Here we have 11 films that contain potassium. For each one, the ionisation energy, mean nearest-neighbour distance and band gap were calculated with r2SCAN in the unnamed plane-wave code.

| crystal | crystal structure | film | ionisation energy (eV) | mean nearest-neighbour distance (Å) | band gap (eV) |
|---|---|---|---|---|---|
| KAgSb2S4(100) | C2 | 6.8 Å | 5.0 | 2.5327 | 1.93 |
| K2SiF6(110) | Fm-3m | 11.4 Å | 8.7 | 1.9300 | 7.95 |
| KCl(110) | rock salt | 6.8 Å | 5.9 | 3.0941 | 4.91 |
| KYF4(11-20) | – | 8 Å, K at the surface | 8.0 | 2.2517 | 7.24 |
| KAuS(100) | Cmcm | 15.7 Å | 4.5 | 2.6088 | 2.39 |
| KHgAs(11-20) | P6_3/mmc | 9.0 Å | 4.0 | 2.7874 | 1.05 |
| KNa2SbS4(001) | I-42m | 3.9 Å | 6.5 | 2.5887 | 2.85 |
| KCaCO3F(11-20) | P-6m2 | 5.2 Å | 5.9 | 1.7721 | 4.69 |
| KBiS2(11-20) | R-3m | 6.1 Å | 4.3 | 2.8605 | 0.99 |
| Cs3K2AgSb2(11-20) | R-3m | 9.3 Å | 2.6 | 3.2303 | 0.51 |
| K2ZnCdBi2(11-20) | P-6m2 | 9.6 Å | 3.9 | 2.9556 | 0.87 |

Put the band gap next to the ionisation energy. Where the band gap is larger, the ionisation energy is mostly higher as well. KCl(110) and KNa2SbS4(001) break the pattern. The band gap of KCl(110) is larger: 4.91 eV against 2.85 eV. But its ionisation energy is lower: 5.9 eV against 6.5 eV.

Look at the 3 crystals that contain fluorine. On average their band gap is 6.63 eV. For the rest it is 1.94 eV. In the table, K2SiF6(110) has the largest band gap. That value is 7.95 eV. At the other end sits Cs3K2AgSb2(11-20), with 0.51 eV.